Computed values for crystals of space group R-3: band gap and effective hole mass

For 8 crystals of space group R-3, the band gap and effective hole mass were calculated with TPSS, using VASP 6.6.1, and are collected in the table below. These calculations use structures that had already been relaxed with PBEsol.

\begin{tabular}{lrr}
\hline
crystal & band gap (eV) & hole mass (mₑ) \\
\hline
BaV2Ni2O8 & 1.43 & 3.45 \\
Li2NbBiO6 & 1.60 & 1.96 \\
Ti3SnO8 & 1.81 & 0.76 \\
BaNi2As2O8 & 2.11 & 6.05 \\
BaNi2P2O8 & 2.18 & 5.24 \\
Li2TaNbO6 & 2.97 & 1.69 \\
Zr3SnO8 & 3.50 & 3.18 \\
Y2ScAlO6 & 4.60 & 0.97 \\
\hline
\end{tabular}

Sorting the crystals by effective hole mass leaves the band gap without any clear order, so the two appear unrelated in this set. If we take only the 3 crystals that contain nickel, the mean band gap is 1.91 eV. The crystals outside this group give a mean of 2.90 eV. The band gap ranges from 1.43 eV for BaV2Ni2O8 to 4.60 eV for Y2ScAlO6.